The table below lists the mean nearest-neighbour distance and surface energy of 9 films with (110) faces. All values were calculated with CHGNet 0.3.0 in the chgnet package.

```
crystal	crystal structure	film	mean nearest-neighbour distance (Å)	surface energy (J/m²)
Ti(110)	fcc	18.6 Å	2.8077	0.986
CrAu4(110)	I4/m	9.2 Å	2.7512	0.388
Pd(110)	fcc	9.8 Å	2.7136	1.206
MnGa(110)	P4/mmm	3.8 Å	2.6363	0.803
V2ZnAl(110)	P4/mmm	5.5 Å	2.5508	1.259
FeRu(110)	CsCl type	6.3 Å	2.5012	1.197
Fe(110)	bcc	16.0 Å	2.4553	1.160
MnAlNi2(110)	Heusler	8.1 Å	2.4384	1.142
InCuSe2(110)	I-42d	4.2 Å	2.4148	0.178
```

The mean nearest-neighbour distance and the surface energy do not seem to be related in any clear way for these crystals. The surface energy ranges from 0.178 J/m² for InCuSe2(110) up to 1.259 J/m² for V2ZnAl(110).